Computed values of formation energy and mean nearest-neighbour distance for crystals of two elements

The table lists the formation energy and mean nearest-neighbour distance of 10 crystals of two elements, as calculated with PBE in Quantum ESPRESSO 7.5.

| crystal | formation energy (eV/atom) | mean nearest-neighbour distance (Å) |
|---|---|---|
| ZrH2 (I4/mmm) | -0.59 | 2.083 |
| Zr2Au (I4/mmm) | -0.43 | 2.996 |
| SnTe (rock salt) | -0.29 | 3.204 |
| FeNi2 (Cmcm) | -0.07 | 2.484 |
| AuSb2 (Pa-3) | -0.07 | 2.815 |
| VMo4 (Fmmm) | -0.06 | 2.669 |
| NbW6 (C2/m) | -0.04 | 2.745 |
| NaGe2 (CdI2 type) | -0.03 | 2.725 |
| ReMo3 (Pm-3n) | 0.00 | 2.578 |
| Ge4Sn (R3m) | 0.04 | 2.532 |

Within this set of crystals, the formation energy shows no evident dependence on the mean nearest-neighbour distance. Of all entries, the formation energy is highest for Ge4Sn (0.04 eV/atom) and lowest for ZrH2 (-0.59 eV/atom).